# Calculated maximum zone-centre phonon frequency without LO shift, effective hole mass and formation energy for crystals of four elements

The table below lists the maximum zone-centre phonon frequency without LO shift, effective hole mass and formation energy of 8 crystals of four elements, calculated with rVV10 in the unnamed code.

```
crystal,"max. phonon at Γ, no LO shift (cm⁻¹)",hole mass (mₑ),formation energy (eV/atom)
Ba2TaBiO6 (Pmm2),749,1.122,-2.644
GaInSeS2 (Cmc2_1),353,0.734,-0.665
InGeSb3S7 (P3m1),273,0.786,-0.430
GaB2PN2 (Cm),1142,1.300,-0.382
InB2PN2 (Cm),1146,1.097,-0.195
GeBiSbTe4 (R-3m),156,0.083,-0.153
GeSb2Te3Se (R3m),166,0.181,-0.132
Cr2SiGeTe6 (R3),381,0.753,-0.114
```

We can see a general tendency here: where the effective hole mass is larger, the maximum zone-centre phonon frequency without LO shift is mostly higher as well. Looking closely, Ba2TaBiO6 and InB2PN2 do not fit the pattern. The effective hole mass is 1.122 mₑ for Ba2TaBiO6 and 1.097 mₑ for InB2PN2, while the maximum zone-centre phonon frequency without LO shift is 749 cm⁻¹ for Ba2TaBiO6 and 1146 cm⁻¹ for InB2PN2, so the maximum zone-centre phonon frequency without LO shift of Ba2TaBiO6 is lower.